Crystals that contain magnesium compared by formation energy and band gap

This table contains calculated values of formation energy and band gap for 15 crystals that contain magnesium. All calculations were done in VASP using HSE06.

| crystal | structure | formation energy (eV/atom) | band gap (eV) |
|---|---|---|---|
| Mg2HgAs2 | P3m1 | -0.4223 | 0.4 |
| MgIn2SnAs4 | P1 | -0.3825 | 0.6 |
| MgGa2SiAs4 | Ama2 | -0.3873 | 0.8 |
| MgBeHg2Te4 | P3m1 | -0.4385 | 1.0 |
| Mg2ZnAs2 | P3m1 | -0.5907 | 1.0 |
| Mg3BN3 | P4/mmm | -0.8914 | 1.3 |
| MgSiSb2 | I-42d | -0.1070 | 1.5 |
| BaMg2As2 | P-3m1 | -1.1122 | 1.7 |
| Mg3BeGe4P8 | C2 | -0.3257 | 1.8 |
| MgZnTe2 | Pmc2_1 | -0.8086 | 2.5 |
| Mg4Te3S | Cm | -1.1242 | 2.7 |
| Mg4CdSe3S2 | I-4m2 | -1.3258 | 3.0 |
| Mg6SeS5 | P-62m | -1.5098 | 4.2 |
| MgS | NiAs type | -1.5407 | 4.4 |
| MgCN2 | I-42d | -0.6132 | 5.4 |

There is a tendency for the band gap to be smaller in crystals whose formation energy is higher. Mg3BeGe4P8 has a higher formation energy than Mg2ZnAs2 (-0.3257 eV/atom against -0.5907 eV/atom), but its band gap is larger (1.8 eV against 1.0 eV). Of the crystals in the table, 4 contain sulfur. Their mean band gap is 3.6 eV, while that of the others is 1.6 eV.